# Crystals that contain germanium, computed density, density of states near the Fermi level and mean nearest-neighbour distance

For 9 crystals that contain germanium, density, density of states near the Fermi level and mean nearest-neighbour distance were computed. The method was PBEsol, and the program was SIESTA. The table shows the results.

| crystal | density (g/cm³) | DOS within 0.2 eV of the Fermi level (states/eV per atom) | mean nearest-neighbour distance (Å) |
|---|---|---|---|
| TaWGe (I4mm) | 15.1 | 0.725 | 2.75 |
| TaWGe (P3m1) | 14.2 | 0.550 | 2.66 |
| NiGe (zinc blende) | 6.0 | 0.535 | 2.28 |
| TaGeSnC (Pmm2) | 8.2 | 0.507 | 2.24 |
| PdPtSiGe (Pm) | 10.8 | 0.283 | 2.46 |
| GeSn (P-3m1) | 5.4 | 0.227 | 2.63 |
| SiGe2C (P-4m2) | 4.6 | 0.064 | 2.16 |
| Ge3Sn (R3m) | 5.3 | 0.053 | 2.53 |
| Ge2SnTe2Se (P-3m1) | 6.2 | 0.021 | 2.95 |

TaWGe (I4mm) has the highest density in the table, 15.1 g/cm³. The lowest density belongs to SiGe2C, with 4.6 g/cm³. Crystals with a higher density mostly have a higher density of states near the Fermi level as well.

Compare PdPtSiGe and NiGe. For PdPtSiGe, the density is 10.8 g/cm³, for NiGe it is 6.0 g/cm³. So the density of PdPtSiGe is higher. But the density of states near the Fermi level of PdPtSiGe, 0.283 states/eV per atom, is lower than that of NiGe, 0.535 states/eV per atom. The crystals that contain tantalum number 3. Their density is 12.5 g/cm³ on average, against 6.4 g/cm³ for the others.